None of the numbers below were measured. The minimum direct gap, density and volume per atom of these 16 crystals that contain tantalum were calculated with optB88-vdW in CP2K 2026.2. The average atomic mass comes from the chemical formula rather than from the calculations.

| crystal | structure | minimum direct gap (eV) | density (g/cm³) | mean atomic mass (u) | volume per atom (Å³) |
|---|---|---|---|---|---|
| Ta2O5 | C2/c | 3.4 | 8.794 | 63.13 | 11.92 |
| LiTaTe2 | P6_3/mmc | 0.8 | 7.928 | 110.77 | 23.20 |
| ScTaO4 | P-4m2 | 3.0 | 7.569 | 48.32 | 10.60 |
| Ca2TaBiO6 | I4/m | 2.7 | 6.561 | 56.61 | 14.33 |
| TaReMo2S8 | Imm2 | 1.4 | 6.138 | 67.96 | 18.38 |
| YTaO4 | P-4m2 | 2.8 | 8.060 | 55.64 | 11.46 |
| Ta2O5 | Cmmm | 2.9 | 7.610 | 63.13 | 13.78 |
| TaAlO4 | P-4m2 | 3.1 | 7.570 | 45.32 | 9.94 |
| RbLiTa2O6 | Pmm2 | 2.5 | 7.128 | 55.03 | 12.82 |
| TaSbCl8 | Cmmm | 1.4 | 3.567 | 58.63 | 27.29 |
| LaTaO4 | P-4m2 | 2.7 | 8.384 | 63.98 | 12.67 |
| ScTaCl8 | P2 | 2.1 | 3.256 | 50.95 | 25.99 |
| TaAlC2 | P6_3mc | 1.2 | 7.325 | 57.99 | 13.15 |
| LuTaO4 | P-4m2 | 2.7 | 10.356 | 69.99 | 11.22 |
| Ta2MoO8 | Cmm2 | 1.4 | 6.351 | 53.26 | 13.92 |
| Sr2TaBiO6 | R-3 | 2.6 | 7.295 | 66.12 | 15.05 |

There is a clear tendency here for a larger volume per atom to come with a smaller minimum direct gap. The trend does not hold for ScTaCl8 and TaAlC2. With 25.99 Å³ against 13.15 Å³, ScTaCl8 is the one whose volume per atom is larger, but its minimum direct gap is larger (2.1 eV against 1.2 eV). Take Ta2O5 (Cmmm) and Ta2MoO8. Their volumes per atom are almost equal, at 13.78 Å³ and 13.92 Å³, while their minimum direct gaps, at 2.9 eV and 1.4 eV, are clearly different.